Table of elastic constant C11, maximum zone-centre phonon frequency without LO shift and Young's modulus for crystals of two elements

This table contains 9 crystals of two elements. For each, the elastic constant C11, maximum zone-centre phonon frequency without LO shift and Young's modulus were calculated with MACE-MPA-0 in MACE 0.3.16.

| crystal | structure | C11 (GPa) | max. phonon at Γ, no LO shift (cm⁻¹) | Young's modulus (GPa) |
|---|---|---|---|---|
| Ge3N4 | I-43d | 253.2 | 783 | 231.7 |
| Si9Sn | R3m | 137.9 | 422 | 101.7 |
| Ta2P3 | P-6m2 | 201.5 | 396 | 177.3 |
| Al5Ni | P4/mmm | 146.0 | 280 | 90.7 |
| FeRu | P4/nmm | 381.9 | 246 | 311.5 |
| YS | rock salt | 216.8 | 240 | 122.0 |
| TiAg3 | Cu3Au type | 95.2 | 142 | 55.6 |
| MoPb2 | P6_222 | 92.3 | 130 | 80.9 |
| CaEu | WC type | 32.3 | 118 | 24.1 |

Ge3N4 shows the highest maximum zone-centre phonon frequency without LO shift in the table, 783 cm⁻¹. The lowest maximum zone-centre phonon frequency without LO shift, 118 cm⁻¹, belongs to CaEu. Crystals with a higher Young's modulus tend to have a higher maximum zone-centre phonon frequency without LO shift. FeRu and Si9Sn depart from this tendency. The Young's modulus of FeRu is higher (311.5 GPa against 101.7 GPa), but its maximum zone-centre phonon frequency without LO shift is lower (246 cm⁻¹ against 422 cm⁻¹).